## The formation energy, bulk modulus and estimated Vickers hardness of crystals that contain nitrogen

Calculations with PBEsol in the unnamed code give the formation energy, bulk modulus and estimated Vickers hardness for each of the 6 crystals that contain nitrogen in the table.

```
crystal            formation energy (eV/atom)  bulk modulus (GPa)  estimated Vickers hardness (GPa)
AlGa5As3P2N (Pm)                      -0.2791                  82                               6.9
GaIn3N4 (P3m1)                        -0.0893                 144                               9.0
Ga2In5N7 (R3m)                        -0.0973                 145                               8.9
AlGa2In3N6 (P3m1)                     -0.3423                 157                              10.7
Al5GaN6 (P3m1)                        -1.3215                 199                              17.6
B6AsN5 (P31m)                         -0.6977                 305                              42.6
```

The bulk modulus mostly runs against the formation energy: crystals with a higher formation energy generally show a lower bulk modulus. An exception can be seen in GaIn3N4 and AlGa5As3P2N. With a formation energy of -0.0893 eV/atom against -0.2791 eV/atom, GaIn3N4 has the higher formation energy, and still its bulk modulus is higher: 144 GPa against 82 GPa for AlGa5As3P2N. Among the crystals, 3 contain indium. Their mean formation energy is -0.1763 eV/atom, while the other crystals have a mean of -0.7661 eV/atom. No crystal in the table has a formation energy above that of GaIn3N4, which is -0.0893 eV/atom, and none has one below that of Al5GaN6, which is -1.3215 eV/atom.